In the table below, 16 crystals that contain silicon are listed together with their maximum zone-centre phonon frequency without LO shift, shear modulus, volume per atom and bulk modulus, which were calculated with PET-OMat-S using UPET 0.3.1.

```
crystal     structure  max. phonon at Γ, no LO shift (cm⁻¹)  shear modulus (GPa)  volume per atom (Å³)  bulk modulus (GPa)
Si3Ge5Sn2          C2                                   375                 41.0                 24.72                  58
Si5Ge            Imm2                                   496                 58.0                 20.88                  83
Sr2ZnPdSi6         Cm                                   335                 34.6                 19.23                  73
LaCoAgSi2       I-4m2                                   337                 55.8                 18.03                 103
HfWSi            Ima2                                   401                 83.0                 16.42                 188
ZrVSi4           F222                                   431                102.0                 14.76                 143
PtWSi            Pnma                                   426                 65.1                 14.75                 230
ZrMnSi2        Pmn2_1                                   415                 81.6                 14.72                 137
TiMoSi2          Pmm2                                   426                 79.9                 14.61                 168
ScVSi4           F222                                   444                 87.0                 14.55                 121
TiPdSi2        Pmn2_1                                   373                 50.0                 14.54                 147
Ni2IrMoSi4         Pm                                   424                 63.7                 13.43                 175
CoIrSi2        Pmc2_1                                   436                101.0                 12.96                 201
Co3SiGe          Cmcm                                   380                 75.2                 12.04                 183
Si4PbC5           R3m                                   899                132.8                 11.92                 170
ZnSiN2            R3m                                   984                 91.0                 10.76                 161
```

A higher maximum zone-centre phonon frequency without LO shift tends to go with a higher shear modulus in this table. This does not hold for Si5Ge and HfWSi. The maximum zone-centre phonon frequency without LO shift of Si5Ge is higher (496 cm⁻¹ against 401 cm⁻¹), but its shear modulus is lower (58.0 GPa against 83.0 GPa). The shear modulus ranges from 34.6 GPa for Sr2ZnPdSi6 to 132.8 GPa for Si4PbC5. Some of the crystals considered here exist only on paper, and calculations of this kind give no indication of whether all of them can be made.